# Formation energy and mean nearest-neighbour distance across a set of crystals that contain nitrogen

We calculated the formation energy and mean nearest-neighbour distance of 8 crystals that contain nitrogen with PBE+D3(BJ), running the calculations in VASP 6.6.1. The table gathers the results. The mean atomic mass in the table is not a result of the calculations. It follows directly from the chemical formula.

| crystal | formation energy (eV/atom) | mean nearest-neighbour distance (Å) | mean atomic mass (u) |
|---|---|---|---|
| LiH2N (P-42_1m) | -0.56 | 1.29 | 5.74 |
| ZnSiN2 (P3m1) | -0.55 | 1.78 | 30.37 |
| CdSiN2 (P-6m2) | 0.99 | 1.96 | 42.13 |
| B4PN3 (Pmm2) | -0.52 | 1.51 | 14.53 |
| Al4B4AsP3N4 (P-6m2) | -0.39 | 1.83 | 23.44 |
| Ga3B3SbN5 (P3m1) | -0.37 | 1.77 | 36.12 |
| Al3B3Sb2N4 (Amm2) | -0.10 | 1.68 | 34.41 |
| ZrTiBr2N2 (Pmm2) | -1.62 | 2.26 | 54.49 |

Start by finding the ends of the range. CdSiN2 has the highest formation energy in the table, 0.99 eV/atom, and ZrTiBr2N2 has the lowest formation energy, -1.62 eV/atom. Knowing the formation energy of a crystal in this table tells you little about its mean atomic mass.